# Results for crystals that contain hydrogen: density, band gap and maximum atomic spin moment

For 8 crystals that contain hydrogen, density, band gap and maximum atomic spin moment were calculated with PBEsol in VASP 6.6.1 and are tabulated below.

```
crystal                    density (g/cm³)  band gap (eV)  max. spin moment of an atom (μB)
FeHSe2 (P2_1/m)                      5.584           0.00                              0.59
VAlHN2 (P-6m2)                       4.038           0.00                              0.66
FeHSe2 (Pnnm)                        6.548           0.00                              0.72
CaFeH3 (cubic perovskite)            3.946           0.00                              1.10
NdH3C3O6 (R3m)                       3.582           0.00                              2.82
CrH12IN4Cl2 (C2/m)                   2.047           2.19                              2.84
MnHO2 (I4/m)                         3.433           0.00                              3.68
MnH4Br2O2 (C2/m)                     3.237           1.43                              4.43
```

Crystals whose maximum atomic spin moment is larger tend to have a lower density. Compared with FeHSe2 (P2_1/m), FeHSe2 (Pnnm) has a larger maximum atomic spin moment (0.72 μB, 0.59 μB) and still a higher density (6.548 g/cm³, 5.584 g/cm³).